**Results for crystals of space group C2/m that contain carbon: mean nearest-neighbour distance and formation energy**

For 15 crystals of space group C2/m that contain carbon, the mean nearest-neighbour distance and formation energy were calculated with PET-OMAD-S, using UPET. The results are given in the table below.

```
crystal	mean nearest-neighbour distance (Å)	formation energy (eV/atom)
GeSiC2	1.76	0.4321
W6C5	2.14	0.0543
Nb4W2C3	2.15	-0.3872
Ti2NbW3C6	2.15	-0.4206
Nb4V2C3	2.10	-0.4947
NbVC2	2.11	-0.5306
Ta4MoC5	2.17	-0.5340
Ta3NbC4	2.21	-0.6785
Ta2CN	2.18	-0.9266
Nb2CN	2.19	-0.9373
Hf6C5	2.23	-0.9742
Hf2V2CN3	2.08	-1.2976
Zr3CN2	2.28	-1.6763
Zr4CN3	2.28	-1.7533
Hf4CN3	2.25	-1.7611
```

In most cases, a larger mean nearest-neighbour distance goes together with a lower formation energy. Comparing Ta4MoC5 with Hf2V2CN3 shows an exception. The mean nearest-neighbour distance of Ta4MoC5 is larger (2.17 Å against 2.08 Å), while its formation energy is higher (−0.5340 eV/atom against −1.2976 eV/atom).